**Degrees of spin polarisation near the Fermi level for a set of crystals of space group P-3m1**

Calculations with PBE in the unnamed plane-wave code provided the degrees of spin polarisation near the Fermi level of 13 crystals of space group P-3m1, which are summarized in the table below. Note on the table: the mean atomic mass follows from the formula and is not an output of the calculations.

```
crystal    mean atomic mass (u)  degree of spin polarisation (%)
VMnP2                      42.0                              5.3
MnCrP2                     42.2                              6.0
Rb2RuF6                    42.9                            100.0
BaCu2GeO4                  50.1                             48.9
NbMnP2                     52.4                             12.7
HfZnCu2O4                  54.4                             16.4
Fe3Co2Ni                   57.3                             75.8
Pr2O3                      66.0                            100.0
Fe2Pd                      72.7                             73.8
Ni2Pd                      74.6                             77.0
CrNiTe2                    91.5                             32.5
NiPd5                      98.5                             41.9
MnPtTe2                   126.3                              8.7
```

No clear connection between the degree of spin polarisation near the Fermi level and the mean atomic mass can be seen in these data. The mean degree of spin polarisation near the Fermi level is 62.9 % for the crystals outside the group of 4 that contain manganese, and 8.2 % within that group.